For 8 crystals of space group P4/mmm that contain copper, we calculated the density and volume per atom with SevenNet-0, using SevenNet 0.13.0, and collect the results in the following table. The mean atomic mass is given for reference. It depends only on the formula and was not computed.

\begin{tabular}{lrrr}
\hline
crystal & density (g/cm³) & mean atomic mass (u) & volume per atom (Å³) \\
\hline
TiAl2Cu & 4.6 & 41 & 14.9 \\
ScFe2CuS4 & 4.5 & 44 & 16.0 \\
Ti2AlCu & 5.1 & 47 & 15.2 \\
BaLaCu2O6 & 6.8 & 50 & 12.2 \\
Ba2Ca2Cu3HgO8 & 5.9 & 55 & 15.4 \\
AlCuPd2 & 9.0 & 76 & 13.9 \\
CuMo & 9.6 & 80 & 13.8 \\
TaCu2Rh & 12.2 & 103 & 14.0 \\
\hline
\end{tabular}

The highest density in the table belongs to TaCu2Rh, with 12.2 g/cm³, and the lowest density to ScFe2CuS4, with 4.5 g/cm³. In most cases, a higher density goes together with a higher mean atomic mass. The trend does not hold for TiAl2Cu and ScFe2CuS4. Although TiAl2Cu has the higher density of the two (4.6 g/cm³ against 4.5 g/cm³), its mean atomic mass is lower than that of ScFe2CuS4 (41 u against 44 u).